We calculated mean nearest-neighbour distance, longitudinal speed of sound and transverse speed of sound for 14 crystals of four elements with MACE-MPA-0 in MACE, and the results are collected in the table below. Calculations like these do not tell us whether every one of these crystals can actually be made, and some exist only on paper.

```json
[
  {"crystal": "ThHfSi2O8", "structure": "I-4m2", "mean nearest-neighbour distance (Å)": 1.7547, "longitudinal speed of sound (km/s)": 6.3, "transverse speed of sound (km/s)": 3.2},
  {"crystal": "TaNb2SbO10", "structure": "Pm", "mean nearest-neighbour distance (Å)": 1.9181, "longitudinal speed of sound (km/s)": 6.8, "transverse speed of sound (km/s)": 3.4},
  {"crystal": "ScAlIn2O6", "structure": "R3", "mean nearest-neighbour distance (Å)": 2.0067, "longitudinal speed of sound (km/s)": 6.9, "transverse speed of sound (km/s)": 3.7},
  {"crystal": "Ba3SrCu4O8", "structure": "Cm", "mean nearest-neighbour distance (Å)": 2.0803, "longitudinal speed of sound (km/s)": 4.8, "transverse speed of sound (km/s)": 2.6},
  {"crystal": "Sr2NbRuO6", "structure": "C2/m", "mean nearest-neighbour distance (Å)": 2.1284, "longitudinal speed of sound (km/s)": 6.0, "transverse speed of sound (km/s)": 2.8},
  {"crystal": "Sr2ZnTeO6", "structure": "Fm-3m", "mean nearest-neighbour distance (Å)": 2.1416, "longitudinal speed of sound (km/s)": 5.9, "transverse speed of sound (km/s)": 3.2},
  {"crystal": "Sr2ZrTaO6", "structure": "P4/mmm", "mean nearest-neighbour distance (Å)": 2.2174, "longitudinal speed of sound (km/s)": 6.4, "transverse speed of sound (km/s)": 3.4},
  {"crystal": "Ba2TaSnO6", "structure": "R-3m", "mean nearest-neighbour distance (Å)": 2.2231, "longitudinal speed of sound (km/s)": 4.6, "transverse speed of sound (km/s)": 2.8},
  {"crystal": "AlIn2P2N", "structure": "Pm", "mean nearest-neighbour distance (Å)": 2.2388, "longitudinal speed of sound (km/s)": 5.1, "transverse speed of sound (km/s)": 2.6},
  {"crystal": "Ti12AlIn3N4", "structure": "Im-3m", "mean nearest-neighbour distance (Å)": 2.2662, "longitudinal speed of sound (km/s)": 6.4, "transverse speed of sound (km/s)": 3.7},
  {"crystal": "Ni7Cu4PdSn4", "structure": "Pmmm", "mean nearest-neighbour distance (Å)": 2.6256, "longitudinal speed of sound (km/s)": 4.8, "transverse speed of sound (km/s)": 2.5},
  {"crystal": "Mg2AlCuTe4", "structure": "I-42m", "mean nearest-neighbour distance (Å)": 2.6874, "longitudinal speed of sound (km/s)": 3.9, "transverse speed of sound (km/s)": 1.9},
  {"crystal": "GaInCdTe4", "structure": "P222", "mean nearest-neighbour distance (Å)": 2.7408, "longitudinal speed of sound (km/s)": 2.9, "transverse speed of sound (km/s)": 1.5},
  {"crystal": "LuYBiP", "structure": "R3m", "mean nearest-neighbour distance (Å)": 2.8779, "longitudinal speed of sound (km/s)": 3.7, "transverse speed of sound (km/s)": 2.0}
]
```

In most cases a higher longitudinal speed of sound goes along with a higher transverse speed of sound. AlIn2P2N and Ba2TaSnO6 are a case where it does not hold. AlIn2P2N has 5.1 km/s for longitudinal speed of sound and Ba2TaSnO6 has 4.6 km/s, yet the transverse speed of sound of AlIn2P2N is lower, at 2.6 km/s against 2.8 km/s. The longitudinal speed of sound is highest for ScAlIn2O6, at 6.9 km/s, and lowest for GaInCdTe4, at 2.9 km/s. For longitudinal speed of sound, the mean is 6.0 km/s across the 8 crystals that contain oxygen and 4.5 km/s across the others.